# Calculated maximum atomic spin moment and substitution energy of nitrogen-doped crystals

Below are 8 nitrogen-doped crystals. For each one the maximum atomic spin moment and substitution energy were calculated with PBEsol, using VASP.

\begin{tabular}{lrrrr}
\hline
crystal & crystal structure & defect & max. spin moment of an atom (μB) & substitution energy (eV) \\
\hline
MnB2 & P6/mmm & N-doped, cell of 24 atoms & 2.16 & 1.90 \\
SiO2 & P4\_2/mnm & N-doped, cell of 24 atoms & 0.53 & 4.62 \\
ScAl3O6 & R3 & N-doped, cell of 40 atoms & 0.51 & 5.36 \\
BaSrTi2O6 & I4mm & N-doped, cell of 30 atoms & 0.47 & 5.18 \\
ScTaO4 & I-4m2 & N-doped, cell of 30 atoms & 0.47 & 5.16 \\
Ba2ZrTiO6 & P4mm & N-doped, cell of 40 atoms & 0.46 & 5.32 \\
HfTiO4 & P2\_1/m & N-doped, cell of 48 atoms & 0.44 & 5.11 \\
WSeS & – & N-doped, sheet, cell of 36 atoms & 0.18 & 1.61 \\
\hline
\end{tabular}

The maximum atomic spin moment ranges from 0.18 μB for N-doped WSeS to 2.16 μB for N-doped MnB2. In this table, knowing the substitution energy does not tell us much about the maximum atomic spin moment.